The table covers 9 crystals of space group P2_1/m. Its columns give the volume per atom, density, band gap and formation energy, computed with r2SCAN in the unnamed code.

| crystal | volume per atom (Å³) | density (g/cm³) | band gap (eV) | formation energy (eV/atom) |
|---|---|---|---|---|
| In6S7 | 23.42 | 5.0 | 0.462 | −0.7272 |
| Cs6InAs3 | 40.73 | 4.6 | 1.040 | −0.5789 |
| NiPd2IrGe2 | 14.57 | 11.6 | 0.000 | −0.3717 |
| AlAg | 16.83 | 6.7 | 0.000 | −0.0225 |
| GeSO3 | 15.93 | 3.2 | 3.809 | −1.1167 |
| Th2P2SeS | 22.61 | 7.8 | 0.000 | −1.7092 |
| MgGeO2 | 13.56 | 3.9 | 2.800 | −1.8806 |
| MgSnO2 | 16.10 | 4.5 | 2.174 | −1.9690 |
| ZrTa3C4 | 11.53 | 12.3 | 0.000 | −0.8467 |

Compare the band gap with the density. In most cases the crystal whose band gap is larger has the lower density. For the 3 crystals that contain oxygen, the density averages 3.9 g/cm³. For all the others it averages 8.0 g/cm³. The highest density belongs to ZrTa3C4, with 12.3 g/cm³. The lowest density belongs to GeSO3, with 3.2 g/cm³.